Calculated density and mean nearest-neighbour distance of crystals that contain zirconium

Below are 14 crystals that contain zirconium. Their density and mean nearest-neighbour distance come from rVV10 calculations run in the unnamed plane-wave code. Unlike the other columns, the mean atomic mass comes from the formula, not from the calculations.

| crystal | mean atomic mass (u) | density (g/cm³) | mean nearest-neighbour distance (Å) |
|---|---|---|---|
| BaZrO3 (I4/mcm) | 55.31 | 6.040 | 2.274 |
| ZrTiS4 (C2/m) | 44.56 | 3.463 | 2.484 |
| ZrSnTe4 (C2/m) | 120.06 | 6.098 | 2.977 |
| ZrTeSe (P6_3mc) | 99.27 | 5.678 | 2.808 |
| ZrSe2 (R3m) | 83.06 | 5.316 | 2.744 |
| Zr2TeSe2S (P3m1) | 83.34 | 5.186 | 2.731 |
| ZrTiSe2S2 (P2_1/m) | 60.19 | 4.369 | 2.530 |
| Zr3WTe8 (P-6m2) | 123.19 | 6.724 | 2.905 |
| ZrWSe3S (P3m1) | 90.67 | 6.588 | 2.610 |
| ZrNbTe2S2 (P-6m2) | 83.91 | 5.732 | 2.742 |
| ZrW3Te8 (Pm) | 138.63 | 8.411 | 2.809 |
| Zr4Ti4CuAg3 (I4mm) | 78.63 | 6.840 | 2.850 |
| ScZr2NbF6 (Amm2) | 43.43 | 4.599 | 2.200 |
| ZrMo3Te8 (Pm) | 116.66 | 7.111 | 2.804 |

No crystal here has a mean nearest-neighbour distance above that of ZrSnTe4, which is 2.977 Å, and none has one below that of ScZr2NbF6, which is 2.200 Å. Crystals with a higher mean atomic mass mostly have a larger mean nearest-neighbour distance as well, though not in every case. One case against the tendency: ZrWSe3S has a mean atomic mass of 90.67 u and Zr4Ti4CuAg3 one of 78.63 u, but the mean nearest-neighbour distance of ZrWSe3S (2.610 Å) is smaller than that of Zr4Ti4CuAg3 (2.850 Å).